## Volume per atom, minimum optical phonon frequency and electronic permittivity of crystals that contain lead

The table lists volume per atom, minimum optical phonon frequency and electronic permittivity for 10 crystals that contain lead, calculated with r2SCAN in the unnamed plane-wave code.

```
crystal            structure  volume per atom (Å³)  min. optical phonon at Γ (cm⁻¹)  electronic relative permittivity
SnPbO3      cubic perovskite                  13.5                          -108.36                               5.6
ZrSn2Pb3O9              Pmm2                  14.0                           -71.40                               5.4
HfTiPb2O6               I4mm                  13.4                           -27.30                               6.1
Cs2Pb2O3                R-3m                  27.4                            17.19                               4.4
Cd2PbSe2S              I-4m2                  30.9                            18.26                               6.6
Pb3O4                   Pbam                  17.0                            31.54                               5.9
PbClF                 P4/nmm                  20.4                            42.78                               4.3
ZrTi2Pb3O9              Pmm2                  13.6                            43.02                               5.8
SrTi2PbO6               Pmm2                  12.4                            68.34                               5.8
CaPbO3                   R-3                  14.5                           102.64                               4.4
```

Cd2PbSe2S has the highest electronic permittivity in the table, 6.6. The lowest electronic permittivity, 4.3, belongs to PbClF. The volume per atom varies without clear regard to the electronic permittivity. Negative frequencies in the table denote imaginary modes, so the structure is not stable in this form. Not all of these crystals are necessarily possible to make. Calculations like these do not decide this, and some exist only on paper.